Point defects in crystals that contain aluminium and their computed defect formation energy, gap between filled and empty levels and outward shift of the neighbours

Calculations with PBEsol in VASP supply the defect formation energy, gap between filled and empty levels and outward shift of the neighbours of 8 point defects in crystals that contain aluminium, and the table collects the results.

| crystal | crystal structure | defect | defect formation energy (eV) | gap between filled and empty levels (eV) | mean outward shift of neighbours (Å) |
|---|---|---|---|---|---|
| Al4GaInN6 | Cm | Al vacancy (site 2 of 4), cell of 35 atoms | 9.305 | 0.000 | 0.22 |
| AlGaO3 | R3m | Ga vacancy (6-fold site), cell of 39 atoms | 8.916 | 0.000 | 0.21 |
| Al3Ga2InN6 | P3m1 | In-on-Ga antisite (site 2 of 2), cell of 36 atoms | 1.536 | 1.031 | 0.16 |
| Al2AsP | R3m | Al-on-P antisite, +1% biaxial strain in the (0001) plane, cell of 64 atoms | 3.968 | 0.000 | 0.15 |
| K2NaAlF6 | Fm-3m | K vacancy, cell of 39 atoms | 6.548 | 0.000 | 0.10 |
| Al2SbP | R3m | P-on-Al antisite (next to 1 P and 3 Sb), cell of 28 atoms | 1.655 | 0.212 | 0.05 |
| Al2Ga4As3P3 | Pm | Al-on-Ga antisite (next to 2 As and 2 P), cell of 24 atoms | -0.289 | 1.137 | 0.00 |
| GaAlP2 | P3m1 | P-on-Al antisite, cell of 36 atoms | 2.761 | 0.139 | 0.00 |

A general trend links the two properties, in that a larger gap between filled and empty levels usually comes with a lower defect formation energy. Throughout, the defects carry no charge, and their energies assume that atoms are exchanged with the pure elements.